For 8 sheets that contain selenium, this entry gives minimum direct gap and mean nearest-neighbour distance as obtained from rSCAN calculations in GPAW.

<table>
<tr><th>crystal</th><th>minimum direct gap (eV)</th><th>mean nearest-neighbour distance (Å)</th></tr>
<tr><td>PtSeS</td><td>1.846</td><td>2.44</td></tr>
<tr><td>HfSeO</td><td>2.051</td><td>2.31</td></tr>
<tr><td>Ge2Se3S</td><td>0.422</td><td>2.48</td></tr>
<tr><td>GaInSe2</td><td>1.999</td><td>2.56</td></tr>
<tr><td>GaSe</td><td>2.525</td><td>2.45</td></tr>
<tr><td>Bi2Se3</td><td>1.522</td><td>2.90</td></tr>
<tr><td>Ga2SeS</td><td>2.741</td><td>2.40</td></tr>
<tr><td>ZrSeS</td><td>1.575</td><td>2.61</td></tr>
</table>

Crystals with a larger minimum direct gap tend to have a smaller mean nearest-neighbour distance. ZrSeS runs against this tendency: its minimum direct gap of 1.575 eV is larger than that of Ge2Se3S (0.422 eV), yet its mean nearest-neighbour distance, 2.61 Å, is larger than the 2.48 Å of Ge2Se3S.